Crystals of two elements and their bulk moduli

The table holds calculated bulk moduli. It covers 9 crystals of two elements. The calculations used PBE0+D3(BJ) in the unnamed plane-wave code. Mean atomic mass comes from the chemical formula alone, not from the calculations.

| crystal | bulk modulus (GPa) | mean atomic mass (u) |
|---|---|---|
| ZrO2 (fluorite) | 273 | 41.07 |
| CoAl (CsCl type) | 223 | 42.96 |
| NiAl (CsCl type) | 191 | 42.84 |
| SrF2 (fluorite) | 74 | 41.87 |
| Na2S (antifluorite) | 35 | 26.01 |
| Li2Te (antifluorite) | 32 | 47.16 |
| Na2Te (antifluorite) | 24 | 57.86 |
| TlI (CsCl type) | 21 | 165.64 |
| K2Te (antifluorite) | 16 | 68.60 |

Of all entries, ZrO2 has the highest bulk modulus: 273 GPa. At the other end is K2Te, with 16 GPa. In most cases a higher mean atomic mass goes with a lower bulk modulus. This is a tendency, not a law.

Compare CoAl and Na2S. The mean atomic mass of CoAl is higher: 42.96 u against 26.01 u. But its bulk modulus is higher: 223 GPa against 35 GPa. Split the table. The 4 crystals that have the antifluorite structure average 27 GPa in bulk modulus. The others average 156 GPa.